The following table contains calculated values of band gap, lattice parameter a and density for 8 crystals of space group I-42m. The calculations were carried out in VASP with PBEsol+U. Unlike the other values, the mean atomic mass is not a calculated result. It is taken from the formula.

| crystal | band gap (eV) | a (Å) | density (g/cm³) | mean atomic mass (u) |
|---|---|---|---|---|
| HfZnCu2S4 | 1.6 | 5.3886 | 5.44 | 62.40 |
| AlCd2AgO4 | 0.0 | 5.0610 | 6.16 | 52.96 |
| Cu2SiO4 | 1.1 | 5.0106 | 4.59 | 31.31 |
| ZnAl2Se4 | 2.1 | 5.4109 | 4.43 | 62.18 |
| Cu2GeO4 | 0.0 | 5.1875 | 5.50 | 37.67 |
| Zn2AlCuTe4 | 1.5 | 6.0222 | 5.59 | 91.46 |
| Cu2SnO4 | 0.0 | 5.2991 | 6.10 | 44.26 |
| Mg2ZnHgS4 | 1.8 | 5.6475 | 4.15 | 55.35 |

It can be seen that lattice parameter a and mean atomic mass mostly rise together: the crystals with a larger lattice parameter a usually have a higher mean atomic mass. Not all crystals follow the trend, as Mg2ZnHgS4 and HfZnCu2S4 show. The lattice parameter a is larger for Mg2ZnHgS4 (5.6475 Å versus 5.3886 Å), but the mean atomic mass of Mg2ZnHgS4, 55.35 u, is lower than that of HfZnCu2S4, 62.40 u. The series Cu2SiO4 5.0106 Å, Cu2GeO4 5.1875 Å, Cu2SnO4 5.2991 Å shows what happens when one element is moved down its group of the periodic table: the lattice parameter a increases at every step. A mean lattice parameter a of 5.1395 Å is found for the 4 crystals that contain oxygen, and one of 5.6173 Å for all the others.